We ran PET-OMat-S in UPET 0.3.1 on 18 crystals that contain germanium. What came out is the transverse speed of sound, minimum optical phonon frequency, bulk modulus and Poisson's ratio you see in the table.

| crystal | structure | transverse speed of sound (km/s) | min. optical phonon at Γ (cm⁻¹) | bulk modulus (GPa) | Poisson's ratio |
|---|---|---|---|---|---|
| Mg2Ge | antifluorite | 3.48 | 204.8 | 51 | 0.21 |
| CaSiGe | R3m | 3.52 | 140.8 | 53 | 0.19 |
| VGeO4 | Cmmm | 4.79 | 134.3 | 213 | 0.27 |
| ZrTi2TaSi6Ge2 | C2 | 3.99 | 128.5 | 135 | 0.21 |
| W3Si5Ge | Fmm2 | 3.87 | 122.0 | 207 | 0.21 |
| ZrHfSiGe | P2_1/m | 2.91 | 102.4 | 130 | 0.27 |
| Si6Ge3C | Cm | 4.22 | 101.9 | 87 | 0.21 |
| Ni3PdSiGe | P3m1 | 2.47 | 91.4 | 170 | 0.36 |
| Ti2NbGe6 | C222 | 3.31 | 90.1 | 122 | 0.24 |
| Ta2SiGe | Pmc2_1 | 2.37 | 75.0 | 186 | 0.34 |
| ZnGeAs2 | I-42d | 2.73 | 70.4 | 57 | 0.23 |
| Co2AuPdGe4 | Pm | 2.11 | 65.4 | 127 | 0.35 |
| CdGeSbN | P3m1 | 1.92 | 56.2 | 54 | 0.33 |
| SiGe3C | R3m | 3.35 | 51.8 | 81 | 0.23 |
| HfSiGe2O8 | C2 | 2.26 | 50.4 | 10 | -0.10 |
| GeSn3C2 | Cm | 2.75 | 40.5 | 79 | 0.25 |
| YHf3Mn3Ge6 | P6mm | 2.52 | 26.4 | 101 | 0.27 |
| Ni3PdSiGe | Pmma | 2.60 | -50.7 | 173 | 0.35 |

- The minimum optical phonon frequency runs from -50.7 cm⁻¹ for Ni3PdSiGe (Pmma) up to 204.8 cm⁻¹ for Mg2Ge.
- Put the minimum optical phonon frequency next to the transverse speed of sound. Mostly, when one goes up, so does the other.
- Here's an exception. The minimum optical phonon frequency of Ni3PdSiGe (P3m1), 91.4 cm⁻¹, is higher than the 51.8 cm⁻¹ of SiGe3C. Even so, the transverse speed of sound of Ni3PdSiGe (P3m1) is lower: 2.47 km/s, where SiGe3C has 3.35 km/s.
- The minimum optical phonon frequency of ZrHfSiGe is 102.4 cm⁻¹. For Si6Ge3C it's 101.9 cm⁻¹. Almost the same. But the transverse speed of sound is 2.91 km/s for one and 4.22 km/s for the other.

Let's read the phonon table. Any frequency below zero is an imaginary frequency. When one shows up, this form of the structure is not stable.